Each row is one of 12 crystals that contain tellurium. The columns give volume per atom and effective electron mass. Every value was calculated with PBE+D3(BJ), using VASP 6.6.1.

| crystal | volume per atom (Å³) | electron mass (mₑ) |
|---|---|---|
| SbTeI (P2_1/c) | 36.319 | 0.18 |
| ScSb3Te4Se2 (R3m) | 29.132 | 0.36 |
| ZnCdTeSe (P3m1) | 28.452 | 0.08 |
| BiSb3Te3S3 (Cm) | 27.740 | 0.22 |
| ScAlTeSe2 (R3m) | 24.062 | 0.43 |
| WMoTe3S (Pmn2_1) | 22.695 | 0.68 |
| WMoTe2Se2 (Pm) | 22.234 | 0.55 |
| W3MoTe4Se4 (Pmm2) | 22.220 | 0.58 |
| W2TeSe3 (P3m1) | 20.889 | 0.45 |
| W2TeS3 (P3m1) | 18.904 | 0.44 |
| W3TeS5 (Cm) | 18.764 | 0.49 |
| Li2TeO3 (C2/c) | 12.937 | 1.61 |

Sorting by volume per atom roughly reverses the order by effective electron mass. The crystals with a larger volume per atom mostly show a smaller effective electron mass. WMoTe3S goes against this trend. Its volume per atom is larger than that of W2TeS3, 22.695 Å³ against 18.904 Å³. Yet its effective electron mass is larger, 0.68 mₑ against 0.44 mₑ. At the top of the effective electron mass range is Li2TeO3, with 1.61 mₑ. At the bottom is ZnCdTeSe, with 0.08 mₑ.